# Computed electron affinity, in-plane Young's modulus and band gap for single layers

Using PBE in SIESTA 5.4.2, we calculated the electron affinity, in-plane Young's modulus and band gap of 13 single layers, and the results are collected in the table below.

| crystal | electron affinity (eV) | in-plane Young's modulus (N/m) | band gap (eV) |
|---|---|---|---|
| Sb2TeSe2 | 4.784 | 58.37 | 0.781 |
| Sc2TeSe2 | 4.538 | 79.08 | 1.088 |
| Bi2TeSe2 | 4.871 | 53.99 | 1.101 |
| BaBi2Te4 | 4.589 | 59.87 | 1.123 |
| MnCl2 | 4.361 | 31.92 | 1.968 |
| SnPbI4 | 3.903 | 14.35 | 2.231 |
| InI | 2.516 | 13.03 | 2.250 |
| SnCl2 | 4.247 | 16.37 | 2.436 |
| InBr | 2.396 | 12.57 | 2.497 |
| PbI2 | 3.685 | 12.82 | 2.653 |
| InCl | 2.221 | 12.47 | 2.827 |
| PbBr2 | 4.102 | 13.84 | 2.846 |
| MgZnCl4 | 3.307 | 39.00 | 4.770 |

- For in-plane Young's modulus, Sc2TeSe2 sits at the upper end of the table with 79.08 N/m and InCl at the lower end with 12.47 N/m.
- As a loose trend, the electron affinity is larger in those crystals whose in-plane Young's modulus is higher.
- The comparison of Sc2TeSe2 with Bi2TeSe2 goes against the trend. With 79.08 N/m to 53.99 N/m, Sc2TeSe2 has the higher in-plane Young's modulus, but with 4.538 eV to 4.871 eV, its electron affinity is the smaller of the two.
- Another pair that goes against the trend is MgZnCl4 and PbBr2. Although MgZnCl4 has a higher in-plane Young's modulus (39.00 N/m, against 13.84 N/m for PbBr2), its electron affinity is smaller: 3.307 eV as opposed to 4.102 eV.
- If the table is split in two, the 4 crystals that contain tellurium average 62.83 N/m in in-plane Young's modulus, while the remaining ones average 18.49 N/m.
- With an in-plane Young's modulus of 13.03 N/m, InI nearly matches PbI2 at 12.82 N/m, yet the two part company on electron affinity, with 2.516 eV and 3.685 eV.